### Computed values for films that contain phosphorus: density of states near the Fermi level, mean nearest-neighbour distance and surface energy

These are my PBEsol results from VASP 6.6.1 for 16 films that contain phosphorus, listing the density of states near the Fermi level, mean nearest-neighbour distance and surface energy of each.

| crystal | crystal structure | film | DOS within 0.2 eV of the Fermi level (states/eV per atom) | mean nearest-neighbour distance (Å) | surface energy (J/m²) |
|---|---|---|---|---|---|
| GdP(001) | rock salt | 14.1 Å | 0.1 | 2.799 | 0.834 |
| ZrRuP(10-10) | P-62m | 16.7 Å | 0.7 | 2.511 | 2.589 |
| Li2AgP(0001) | P6_3/mmc | 15.2 Å | 0.1 | 2.498 | 0.492 |
| GaAlP2(001) | Pmmn | 21.6 Å | 0.4 | 2.491 | 0.685 |
| TaNbAsP(100) | Imm2 | 10.1 Å | 0.5 | 2.487 | 2.669 |
| BaIr2P2(101) | I4/mmm | 7.5 Å | 0.3 | 2.470 | 1.002 |
| LaIrP(110) | I4_1md | 4.4 Å | 0.6 | 2.447 | 1.222 |
| WP(110) | I4_1md | 3.4 Å | 1.1 | 2.382 | 2.235 |
| YNi2P2(100) | I4/mmm | 5.7 Å | 0.6 | 2.329 | 1.755 |
| GaSbP6(11-20) | R3m | 14.5 Å | 0.2 | 2.298 | 0.428 |
| VNiP(110) | half-Heusler | 9.5 Å | 1.2 | 2.275 | 1.625 |
| MoP2(010) | Cmc2_1 | 16.7 Å | 0.2 | 2.265 | 1.574 |
| FeCo2WP2(100) | Pmn2_1 | 5.4 Å | 0.9 | 2.219 | 2.553 |
| Ni2P(10-10) | P-62m | 20.1 Å | 0.6 | 2.218 | 1.457 |
| CoP(001) | Pnma | 8.2 Å | 0.4 | 2.177 | 1.815 |
| Al2PN(11-20) | R-3m | 7.8 Å | 0.3 | 2.085 | 0.927 |

Averaged over the 3 crystals that contain nickel, the density of states near the Fermi level is 0.8 states/eV per atom. For the rest it is 0.4 states/eV per atom. As a rough trend, the entries with a higher density of states near the Fermi level also have a higher surface energy. One case that doesn't fit is VNiP(110) compared with TaNbAsP(100). The density of states near the Fermi level of VNiP(110) is 1.2 states/eV per atom and that of TaNbAsP(100) is 0.5 states/eV per atom, but the surface energy of VNiP(110) (1.625 J/m²) is lower than the 2.669 J/m² of TaNbAsP(100).